Here we have 7 single layers. Their effective electron mass and minimum direct gap were computed with PBE+SOC, using GPAW. The crystal structures had been relaxed beforehand, using PBEsol.

| crystal | electron mass (mₑ) | minimum direct gap (eV) |
|---|---|---|
| CaHBr | 0.6 | 4.210 |
| ZnCdF4 | 0.6 | 3.959 |
| CaHCl | 0.6 | 3.896 |
| CaHI | 0.5 | 3.624 |
| GaInS2 | 0.2 | 2.202 |
| GaInSe2 | 0.2 | 1.570 |
| MoTe2 | 0.5 | 1.044 |

The largest minimum direct gap in the table belongs to CaHBr (4.210 eV), the smallest to MoTe2 (1.044 eV). There is a clear tendency in the table for a larger minimum direct gap to come with a larger effective electron mass. Look at GaInS2 and MoTe2 to see that the rule is not strict: GaInS2 has a larger minimum direct gap (2.202 eV against 1.044 eV), but a smaller effective electron mass (0.2 mₑ against 0.5 mₑ). The 3 crystals that contain calcium have a mean minimum direct gap of 3.910 eV, and the others one of 2.194 eV.